**Crystals that contain lutetium compared by transverse speed of sound, Grüneisen parameter and entropy at 298 K**

Here are 12 crystals that contain lutetium. Their transverse speed of sound, Grüneisen parameter and entropy at 298 K were calculated with PET-OMAD-S in UPET. These results say nothing about whether each crystal can be synthesised, and a few of them exist only on paper.

\begin{tabular}{lrrr}
\hline
crystal & transverse speed of sound (km/s) & Grüneisen parameter at 300 K & entropy at 298 K (J/(K·mol of atoms)) \\
\hline
LuTlSe2 (R-3m) & 1.52 & 1.013 & 49 \\
LuZn (CsCl type) & 1.93 & 1.519 & 45 \\
LuRu (CsCl type) & 2.02 & 1.752 & 40 \\
LuPtSi (Pnma) & 2.08 & 1.885 & 37 \\
Na3Lu2YS6 (C2/m) & 2.34 & 0.385 & 33 \\
LuMg3Sc2 (P-3m1) & 2.38 & 1.272 & 35 \\
LuTi3H8 (Pm-3m) & 2.45 & 1.252 & 11 \\
Lu3TiH8 (Pm-3m) & 2.77 & 1.902 & 13 \\
LuVO4 (I4\_1/amd) & 2.79 & 0.091 & 22 \\
Lu2VAsO8 (I-4m2) & 2.87 & 0.006 & 22 \\
LuScP2O8 (I-4m2) & 3.84 & 1.720 & 16 \\
LuTi3N4 (Pm-3m) & 4.57 & 1.288 & 18 \\
\hline
\end{tabular}

LuTi3N4 tops the table in transverse speed of sound with 4.57 km/s, while LuTlSe2 sits at the bottom with 1.52 km/s. A higher transverse speed of sound usually goes with a lower entropy at 298 K. An exception: Lu2VAsO8 has a higher transverse speed of sound than LuTi3H8 (2.87 km/s, 2.45 km/s), and still its entropy at 298 K is higher (22 J/(K·mol of atoms), 11 J/(K·mol of atoms)). Split the table: the 3 crystals that contain titanium average 3.26 km/s in transverse speed of sound, the others 2.42 km/s.